Computed volume per atom and band gap for a set of crystals that contain arsenic

The volume per atom and band gap shown for these 14 crystals that contain arsenic are calculated values, obtained with r2SCAN in the unnamed plane-wave code. Mean atomic masses are fixed by the formula alone and are not outputs of the calculations.

```
crystal       structure  volume per atom (Å³)  band gap (eV)  mean atomic mass (u)
In5SbAs3P           R3m                  29.2            0.0                 95.16
Ga3InSb3As         Amm2                  28.9            0.0                 95.52
BaAsF              Cmcm                  24.0            0.0                 77.08
Sr2Au2AsP         P-6m2                  24.0            0.0                112.51
BaAg2As2         I4/mmm                  23.5            0.0                100.58
Al4SbAsP2           R3m                  23.2            0.6                 45.82
Ca3Ag3SbAs2       P-62m                  22.4            0.0                 79.49
MgCdSi2As2P2         C2                  22.3            1.6                 50.58
LaPd2AsP           I4mm                  18.6            0.0                 91.53
TaAs            WC type                  17.4            0.0                127.94
Ga3In2As2N3          C2                  16.9            0.3                 63.07
V2Fe2BiAs         P-4m2                  15.3            0.5                 82.91
GaB4As5              Cm                  15.3            0.8                 48.76
K2TaAsO6          Fm-3m                  11.4            2.7                 43.01
```

Crystals with a larger band gap tend to have a smaller volume per atom. Al4SbAsP2 and TaAs do not fit the pattern. The band gap of Al4SbAsP2, 0.6 eV, is larger than that of TaAs, 0.0 eV, but its volume per atom is larger: 23.2 Å³ versus 17.4 Å³. The same holds for MgCdSi2As2P2 compared with Ga3In2As2N3. Although MgCdSi2As2P2 has a larger band gap (1.6 eV versus 0.3 eV), its volume per atom of 22.3 Å³ is larger than the value of 16.9 Å³ for Ga3In2As2N3. Across the table, volumes per atom run from 11.4 Å³ for K2TaAsO6 to 29.2 Å³ for In5SbAs3P. Among the 4 crystals that contain antimony, the mean volume per atom is 25.9 Å³, compared with 18.9 Å³ among the others.